GPAW calculations at the PBEsol level were carried out for 17 crystals of space group I-4m2, and the resulting density and mean nearest-neighbour distance are tabulated below. No calculation is required for the mean atomic mass, which is determined by the formula.

```
crystal,density (g/cm³),mean atomic mass (u),mean nearest-neighbour distance (Å)
Ag3Pd3Sb2,10.75,110.80,2.83
HfGeO4,7.04,52.52,1.93
GaGeSbTe4,6.49,110.64,2.89
Cu3Pd3Sb2,10.37,94.18,2.68
TaMnC,11.50,82.63,2.01
Hg3Te2Se,7.93,155.99,2.75
Ge4SnC,5.69,70.21,2.32
Sc2GeTe2S2,4.85,68.84,2.67
GePb3C2,8.88,119.71,2.39
GeBiSbTe4,6.93,130.54,2.98
AlGa2Bi3,6.91,132.23,2.74
Si8Ge3C5,3.78,31.41,2.01
In2CuSbS2,5.33,79.84,2.48
In2CuAsS2,5.18,72.04,2.43
Ge2Pb3C,8.09,129.81,2.54
NbRuO4,6.11,43.00,1.99
GaSnSbS4,4.78,62.63,2.57
```

Where the mean nearest-neighbour distance is larger, the mean atomic mass is, as a rule, higher too. This tendency is not followed by Sc2GeTe2S2 and GePb3C2. Although Sc2GeTe2S2 has the larger mean nearest-neighbour distance (2.67 Å against 2.39 Å), its mean atomic mass is lower (68.84 u against 119.71 u). The tendency is likewise not followed by GaSnSbS4 and TaMnC. The larger mean nearest-neighbour distance is found for GaSnSbS4 (2.57 Å, compared with 2.01 Å for TaMnC), while the mean atomic mass of GaSnSbS4, 62.63 u, is lower than that of TaMnC, 82.63 u. Of all entries, the mean nearest-neighbour distance is largest for GeBiSbTe4 (2.98 Å) and smallest for HfGeO4 (1.93 Å).